Volume per atom and formation energy of crystals of space group Cm that contain tellurium

Here are 6 crystals of space group Cm that contain tellurium, with their volume per atom and formation energy as calculated with PET-OMAD-S using UPET 0.3.1.

```json
[
  {"crystal": "Al4Te2SeS", "volume per atom (Å³)": 23.94, "formation energy (eV/atom)": -0.33},
  {"crystal": "In4Te2SeS", "volume per atom (Å³)": 28.19, "formation energy (eV/atom)": -0.33},
  {"crystal": "Ga4Te2SeS", "volume per atom (Å³)": 23.96, "formation energy (eV/atom)": -0.31},
  {"crystal": "GaIn3Te3Se", "volume per atom (Å³)": 26.80, "formation energy (eV/atom)": -0.30},
  {"crystal": "Hg4TeSe2S", "volume per atom (Å³)": 29.25, "formation energy (eV/atom)": -0.17},
  {"crystal": "Ge2Bi2Te5", "volume per atom (Å³)": 31.25, "formation energy (eV/atom)": -0.11}
]
```

Where the formation energy is higher, the volume per atom is mostly larger too. The tendency has exceptions, among them Ga4Te2SeS and In4Te2SeS. Although the formation energy of Ga4Te2SeS is higher, at -0.31 eV/atom against -0.33 eV/atom, its volume per atom is smaller: 23.96 Å³ against 28.19 Å³. The formation energy follows no single direction along Al4Te2SeS -0.33 eV/atom, Ga4Te2SeS -0.31 eV/atom, In4Te2SeS -0.33 eV/atom, even though just one element moves down its group.